### Computed band gap and electron affinity of films with (001) faces

We calculated band gap and electron affinity for 12 films with (001) faces. The method was HSE06. The program was VASP. The results are listed below. Before these calculations, all structures had been relaxed with PBEsol.

```
crystal,crystal structure,film,band gap (eV),electron affinity (eV)
Ti3SeO5(001),–,"14 Å, Se at the surface",2.64,4.61
NiWO4(001),P2/c,4.9 Å,3.79,4.46
TiGe2O6(001),C2/c,5.2 Å,4.57,4.21
TiGeO4(001),I4_1/a,10.2 Å,4.14,4.18
NaAsF6(001),–,"8 Å, F at the surface",7.72,3.99
TiO2(001),–,"14 Å, O at the surface",4.12,3.48
Si(001),diamond,"5.4 Å, H-capped",2.77,3.10
MgZnO2(001),–,"11 Å, Zn at the surface",2.98,2.52
SnF2(001),P4_12_12,10.2 Å,3.93,2.22
CaBr2(001),Pnnm,10.8 Å,5.51,1.77
Li4NF(001),I4_1/a,4.9 Å,1.51,1.50
AlN(001),rock salt,8.1 Å,4.31,1.30
```

The electron affinity ranges from 1.30 eV for AlN(001) to 4.61 eV for Ti3SeO5(001). The band gaps and the electron affinities in this table are not clearly related. The 6 crystals that contain oxygen have a mean electron affinity of 3.91 eV. The others have a mean of 2.31 eV.